Table of bulk modulus, volume per atom and shear modulus for crystals that contain platinum

This table covers 13 crystals that contain platinum. For each crystal it gives bulk modulus, volume per atom and shear modulus, as calculated with PET-OMat-S in UPET. Whether these crystals can all be made is not shown by such calculations. Some are purely hypothetical.

| crystal | structure | bulk modulus (GPa) | volume per atom (Å³) | shear modulus (GPa) |
|---|---|---|---|---|
| Mg2Pt | antifluorite | 74.18 | 20.67 | 20 |
| CaPt2 | cubic Laves | 126.10 | 19.07 | 53 |
| LuPt5 | P6/mmm | 186.30 | 18.16 | 70 |
| PdPt3Si2Ge2 | P1 | 146.21 | 16.04 | 51 |
| Ag2Pt2WMo3 | Pmm2 | 221.72 | 15.85 | 60 |
| Pt2Ir2Si3Ge | Pm | 181.08 | 15.28 | 75 |
| Fe2Ni2Pd3Pt | Amm2 | 150.52 | 13.57 | 73 |
| FeCoNi2Pt4 | Pmmm | 167.49 | 13.21 | 108 |
| Co3PtSi3Ge | Pm | 174.79 | 13.05 | 78 |
| Mn3FeNi7Pt5 | P2 | 171.92 | 12.91 | 90 |
| Co5Ni2Pt3 | P3m1 | 208.75 | 12.64 | 65 |
| Co2Ni4PdPt | P2/m | 177.78 | 12.14 | 94 |
| MnNi9Pt2 | Cmmm | 188.84 | 11.85 | 85 |

Of the crystals in the table, FeCoNi2Pt4 has the highest shear modulus, at 108 GPa. The lowest shear modulus belongs to Mg2Pt, at 20 GPa. The volume per atom and the shear modulus tend to move in opposite directions in this table. The tendency fails for Pt2Ir2Si3Ge and Co5Ni2Pt3. The volume per atom is 15.28 Å³ for Pt2Ir2Si3Ge and 12.64 Å³ for Co5Ni2Pt3. The shear modulus is 75 GPa for Pt2Ir2Si3Ge and 65 GPa for Co5Ni2Pt3, so that of Pt2Ir2Si3Ge is higher. The 6 crystals that contain nickel have a mean shear modulus of 86 GPa. For the others the mean is 58 GPa.